## Worked example: maximum shift of a host atom and defect formation energy of molybdenum vacancies

Consider the following 9 molybdenum vacancies. Their maximum shift of a host atom and defect formation energy were calculated using GPAW 26.7.0 at the PBE+D3(BJ) level, and the results are given in the table.

| crystal | crystal structure | defect | max. shift of a host atom (Å) | defect formation energy (eV) |
|---|---|---|---|---|
| WMoSe2S2 | P-6m2 | Mo vacancy, cell of 23 atoms | 0.05 | 6.81 |
| WMoS4 | P-6m2 | Mo vacancy, +3% biaxial strain in the (0001) plane, cell of 23 atoms | 0.05 | 6.77 |
| Ta2Mo2Se7S | P3m1 | Mo vacancy (site 1 of 2), cell of 35 atoms | 0.05 | 5.48 |
| W2Mo2TeSe7 | P3m1 | Mo vacancy (next to 6 Se), cell of 35 atoms | 0.06 | 5.44 |
| MoSe2 | P6_3/mmc | Mo vacancy, cell of 23 atoms | 0.07 | 5.28 |
| MoSeS | P-6m2 | Mo vacancy (next to 6 Se), cell of 23 atoms | 0.09 | 5.11 |
| WMoTeSe3 | P3m1 | Mo vacancy (next to 3 Se and 3 Te), cell of 35 atoms | 0.18 | 4.00 |
| Mo2TeS3 | P3m1 | Mo vacancy (next to 3 S and 3 Te), cell of 23 atoms | 0.14 | 3.97 |
| Li2Mo6P3Cl3 | Pm | Mo vacancy (site 2 of 6), cell of 27 atoms | 0.59 | 0.98 |

Splitting the table, the mean maximum shift of a host atom is 0.08 Å for the 6 crystals that contain selenium and 0.26 Å for the remaining ones. As a general tendency, where the defect formation energy is higher, the maximum shift of a host atom is smaller. This does not hold for every pair. Although the defect formation energy of the Mo vacancy in WMoTeSe3 (4.00 eV) is higher than that of the Mo vacancy in Mo2TeS3 (3.97 eV), the maximum shift of a host atom of the Mo vacancy in WMoTeSe3 is larger: 0.18 Å against 0.14 Å.

Each defect is neutral, and its energy is given for atoms exchanged with the pure elements.